Crystals of space group P-62m: formation energies

The table lists the formation energies of 11 crystals of space group P-62m, calculated with PBEsol in SIESTA. The mean atomic mass is not a result of the calculations. It follows directly from the chemical formula.

```
crystal      mean atomic mass (u)  formation energy (eV/atom)
Ta3V7C6                      60.7                     -0.3095
Ni2As                        64.1                     -0.1940
NiPdSi                       64.4                     -0.6868
Sc12MnCoTe4                  64.7                     -0.6755
Ta3V7Si6                     66.7                     -0.6404
NiPdGe                       79.2                     -0.3315
Ta3V7Ge6                     83.5                     -0.3994
ZrHfAl2Pd2                   89.4                     -0.7563
MnAuP                        94.3                      0.1546
Zr6NiTe2                     95.7                     -0.6248
Ta6As5P                     124.3                     -0.6344
```

The formation energy is highest for MnAuP (0.1546 eV/atom) and lowest for ZrHfAl2Pd2 (-0.7563 eV/atom). The values show no clear connection between formation energy and mean atomic mass. Zr6NiTe2 and Ta6As5P have nearly the same formation energy (-0.6248 eV/atom and -0.6344 eV/atom) but clearly different mean atomic masses (95.7 u and 124.3 u).